The lattice parameter c and volume per atom of 6 crystals of space group P2_1/m that contain oxygen were computed with VASP 6.6.1, using LDA, and are shown in the following table.

```
crystal  c (Å)  volume per atom (Å³)
Mg2ZnO3   7.25                  9.15
HfSnO4    7.13                 11.13
HfGeO4    6.94                 10.88
V2O5      6.92                 10.81
LaYO3     6.57                 14.19
AgBiO2    6.56                 16.73
```

If one sorts the crystals by lattice parameter c, the volume per atom mostly moves the other way: a larger lattice parameter c tends to come with a smaller volume per atom. Compare HfSnO4 with V2O5. The lattice parameter c of HfSnO4 is larger (7.13 Å against 6.92 Å), while its volume per atom is larger (11.13 Å³ against 10.81 Å³), contrary to the tendency. The volume per atom ranges from 9.15 Å³ for Mg2ZnO3 to 16.73 Å³ for AgBiO2.